Here we look at 9 crystals of four elements. The table shows their minimum direct gap and volume per atom. We calculated these values with r2SCAN+rVV10, using VASP 6.6.1. The mean atomic mass was not computed by the program. It is simply worked out from the formula.

| crystal | structure | minimum direct gap (eV) | mean atomic mass (u) | volume per atom (Å³) |
|---|---|---|---|---|
| Hf2GeSnO8 | Immm | 2.708 | 56.4 | 11.513 |
| Zr2TiPb3O9 | Cmmm | 2.925 | 66.4 | 13.582 |
| AlB2AsN2 | Cm | 1.813 | 25.3 | 14.057 |
| MgGeSn2N4 | C2 | 1.325 | 48.8 | 14.476 |
| Ca2TaBiO6 | Pmm2 | 2.292 | 56.6 | 16.150 |
| ZnCdSeS | Pmm2 | 1.434 | 72.2 | 23.673 |
| GeBiSb3Se7 | P3m1 | 0.314 | 100.0 | 26.691 |
| ScGeBi3Se7 | P3m1 | 0.919 | 108.1 | 26.933 |
| GaBiTeSe2 | R3m | 1.009 | 112.8 | 27.501 |

Which crystal has the largest volume per atom? The answer is GaBiTeSe2, with 27.501 Å³. The smallest volume per atom is found for Hf2GeSnO8, with 11.513 Å³. Now compare the volume per atom with the minimum direct gap. Crystals with a larger volume per atom mostly have a smaller minimum direct gap. This is a tendency, not a strict rule. Not every crystal follows this trend. Compare GaBiTeSe2 with GeBiSb3Se7. GaBiTeSe2 has the larger volume per atom of the two, 27.501 Å³ against 26.691 Å³. Yet its minimum direct gap is larger, 1.009 eV against 0.314 eV. Now split the table into two groups. 4 crystals contain selenium. Their mean volume per atom is 26.200 Å³. The remaining crystals have a mean volume per atom of 13.956 Å³.